Point defects in crystals that contain selenium: computed change in volume per atom, distance to the site's neighbours and substitution energy

The table lists 13 point defects in crystals that contain selenium. For each, it gives the change in volume per atom, distance to the site's neighbours and substitution energy. The values were calculated with PBEsol in VASP.

```
crystal      crystal structure                      defect  change in volume (%)  mean distance to neighbours (Å)  substitution energy (eV)
Cd3Hg3SeS5                P3m1  Al-doped, cell of 36 atoms                  -0.8                            2.303                      -1.6
Ca4Te3Se                 Pm-3m   S-doped, cell of 32 atoms                  -0.5                            3.031                       0.0
SnSeS                     Imma  Sb-doped, cell of 24 atoms                  -0.4                            2.651                       0.8
Cu4SeO                   P-43m  Bi-doped, cell of 24 atoms                  -0.2                            2.555                       1.8
Mg4TeSe3                 P-43m  As-doped, cell of 32 atoms                   0.2                            2.612                       2.8
MgPbSeS                    R3m  Au-doped, cell of 28 atoms                   0.4                            2.700                       1.9
BaNiSe2                   R-3m  Sb-doped, cell of 32 atoms                   0.7                            2.570                       1.0
Cd3Te2Se                  P3m1  Cl-doped, cell of 36 atoms                   1.0                            2.837                       0.3
Cd5SeS4                     Cm  In-doped, cell of 30 atoms                   1.2                            2.572                       0.7
Cu2ZnSnSe4               I-42m  Ag-doped, cell of 32 atoms                   1.6                            2.563                       0.3
Li2Mg3As2Se             P4/mmm   I-doped, cell of 32 atoms                   1.9                            2.880                       1.0
CuSe2                     Pnnm  In-doped, cell of 24 atoms                   3.8                            2.749                      -0.5
Sc2Sb2Te5Se                 Cm  Si-doped, cell of 30 atoms                   6.2                            3.256                       3.3
```

In these crystals, the change in volume per atom did not follow the substitution energy in any clear way. The mean substitution energy was -0.2 eV for the 3 crystals that contain cadmium. It was 1.2 eV for all other crystals. The substitution energy ranged from -1.6 eV for Al-doped Cd3Hg3SeS5 to 3.3 eV for Si-doped Sc2Sb2Te5Se. The defects were neutral. Their energies were taken for atoms exchanged with the pure elements.